# Results for crystals of space group P-4m2: volume per atom and maximum zone-centre phonon frequency without LO shift

We calculated volume per atom and maximum zone-centre phonon frequency without LO shift for 10 crystals of space group P-4m2. The method was PBE and the program was GPAW 26.7.0. The results are collected in the table below. Unlike the other columns, the mean atomic mass was not computed. It is simply read off from the formula.

| crystal | volume per atom (Å³) | mean atomic mass (u) | max. phonon at Γ, no LO shift (cm⁻¹) |
|---|---|---|---|
| HfVO4 | 10.47 | 48.9 | 683 |
| HfSnO4 | 11.65 | 60.2 | 669 |
| NbSiC2 | 12.50 | 36.3 | 677 |
| Ni2PCl | 15.94 | 46.0 | 475 |
| Sb2AsP | 29.40 | 87.4 | 232 |
| Cd2TeS | 30.60 | 96.1 | 219 |
| HgZnTe2 | 32.77 | 130.3 | 161 |
| LiInTe2 | 33.66 | 94.2 | 316 |
| AlInBi2 | 36.39 | 139.9 | 265 |
| GaInBi2 | 36.53 | 150.6 | 167 |

Compare the columns for mean atomic mass and volume per atom. Where the mean atomic mass is higher, the volume per atom is mostly larger too. The tendency does not hold everywhere. Take HfVO4 and NbSiC2. The mean atomic mass of HfVO4 is 48.9 u and that of NbSiC2 is 36.3 u, so HfVO4 has the higher mean atomic mass. Even so, the volume per atom of HfVO4 is smaller than that of NbSiC2, 10.47 Å³ compared with 12.50 Å³. For the volume per atom, a mean of 35.53 Å³ holds for the 3 crystals that contain indium, and a mean of 20.48 Å³ for the others. GaInBi2 has the largest volume per atom in the table, 36.53 Å³. At the other end, HfVO4 has the smallest volume per atom, 10.47 Å³.